We calculated the lattice parameter a, Debye temperature and estimated Vickers hardness of 8 crystals of space group P-4m2 that contain phosphorus with LDA, using CP2K 2026.2. The results are summarized in the table.

```
crystal,a (Å),elastic Debye temperature (K),estimated Vickers hardness (GPa)
GaBP2,3.4526,633,13
Ga2PN,3.5253,500,11
Ga2AsP,3.8967,388,8
InBP2,3.5528,429,8
Al2AsP,3.9099,458,7
AlInP2,3.9790,385,6
In2PN,3.8224,314,6
AlIn3P4,4.0559,337,6
```

At 4.0559 Å, the lattice parameter a of AlIn3P4 is the largest in the set. At the other end is GaBP2, with 3.4526 Å. On the whole, the estimated Vickers hardness and the lattice parameter a move in opposite directions: a higher estimated Vickers hardness mostly goes with a smaller lattice parameter a. One exception is Al2AsP. Its estimated Vickers hardness of 7 GPa is higher than the 6 GPa of In2PN, but its lattice parameter a, 3.9099 Å, is larger than that of In2PN, 3.8224 Å. Taking only the 3 crystals that contain aluminium, the lattice parameter a averages 3.9816 Å. The remaining crystals average 3.6500 Å.